For 6 crystals that contain zirconium I computed the density, volume per atom and band gap with BLYP. The calculations were carried out in the unnamed code, and the table summarizes the results.

```
crystal    structure  density (g/cm³)  volume per atom (Å³)  band gap (eV)
ZrHf3O8        P-42m              8.8                11.848          4.418
ZrO2        I4_1/amd              4.6                14.940          3.854
Ca2ZrTiO6       I4/m              4.1                12.724          2.832
Sr2ZrTiO6       I4/m              5.0                13.523          2.583
Ba2ZrTiO6      Fm-3m              5.9                14.430          2.298
BaZrN2        P4/nmm              5.6                19.155          1.224
```

As a rule, though not without exception, a crystal with a larger band gap has a smaller volume per atom here. This does not hold for ZrO2 and Sr2ZrTiO6. Although ZrO2 has the larger band gap (3.854 eV against 2.583 eV), its volume per atom (14.940 Å³) is larger than that of Sr2ZrTiO6 (13.523 Å³). Of the crystals in the table, BaZrN2 has the largest volume per atom, 19.155 Å³, and ZrHf3O8 has the smallest, 11.848 Å³.

Measured band gaps are usually larger than those calculated with BLYP.